# Films that contain mercury: calculated electron affinity, minimum direct gap and mean nearest-neighbour distance

The following table gives calculated values of electron affinity, minimum direct gap and mean nearest-neighbour distance for 10 films that contain mercury. The calculations were carried out in the unnamed plane-wave code at the PBEsol level.

| crystal | crystal structure | film | electron affinity (eV) | minimum direct gap (eV) | mean nearest-neighbour distance (Å) |
|---|---|---|---|---|---|
| Zn2CdHgS4(11-20) | P3m1 | 9.8 Å | 4.2 | 1.5 | 2.34 |
| Ag2HgSiTe4(100) | I-42m | 12.6 Å | 4.5 | 1.0 | 2.59 |
| CdHgS2(100) | Pna2_1 | 3.6 Å | 4.1 | 1.4 | 2.44 |
| Zn3Hg2Se5(100) | Imm2 | 4.1 Å | 3.8 | 1.8 | 2.41 |
| Cd4HgTe5(100) | I-4 | 15.4 Å | 4.4 | 0.8 | 2.75 |
| Zn2CdHg3Se3S3(10-10) | P31m | 6.2 Å | 4.2 | 1.7 | 2.38 |
| Ga10Hg5Se6S4(010) | – | 9 Å, S at the surface | 4.2 | 1.0 | 2.48 |
| ZnHgSe2(100) | Pna2_1 | 3.6 Å | 4.1 | 1.4 | 2.43 |
| Cd3Hg2SeS4(100) | I-4m2 | 8.3 Å | 4.6 | 1.0 | 2.48 |
| Ag2HgGeSe4(100) | I-42m | 8.8 Å | 5.1 | 0.6 | 2.44 |

A general tendency emerges from the data, in that a smaller mean nearest-neighbour distance is usually found in crystals with a larger minimum direct gap. Not all crystals follow the trend, as Ag2HgSiTe4(100) and Ag2HgGeSe4(100) show. The minimum direct gap is larger for Ag2HgSiTe4(100) (1.0 eV versus 0.6 eV), but the mean nearest-neighbour distance of Ag2HgSiTe4(100), 2.59 Å, is larger than that of Ag2HgGeSe4(100), 2.44 Å. Of all the crystals listed, Cd4HgTe5(100) shows the largest mean nearest-neighbour distance (2.75 Å) and Zn2CdHgS4(11-20) the smallest (2.34 Å).